## Values of mean nearest-neighbour distance and lattice parameter c in crystals of space group R3 that contain oxygen

We computed the mean nearest-neighbour distance and lattice parameter c of 14 crystals of space group R3 that contain oxygen at the PET-MAD-S 1.6 level in UPET 0.3.1, and the table gathers the values.

```
crystal     mean nearest-neighbour distance (Å)    c (Å)
MgCdPb2O6                                2.1321  14.6120
Li7TaO6                                  1.9180  14.5932
LiV2HO6                                  1.6635  14.4994
MgCdSn2O6                                2.0652  14.4240
MgCdGe2O6                                1.9255  14.2576
GaIn3O6                                  2.0453  14.2336
Li2NbBiO6                                1.9640  14.0290
Li2HfWO6                                 1.9442  13.8367
TaNbAg2O6                                2.0189  13.8291
NaLiTaNbO6                               1.9641  13.8210
AlGaIn2O6                                1.9746  13.7605
Sc2AlBiO6                                2.0071  13.7588
Na2TaVO6                                 1.9145  13.3947
LaYScAlO6                                2.0116  13.3377
```

We find no clear relation between the lattice parameter c and the mean nearest-neighbour distance in this table. Of the crystals listed, 3 contain aluminium. Their lattice parameter c averages 13.6190 Å, against 14.1391 Å for the remaining ones.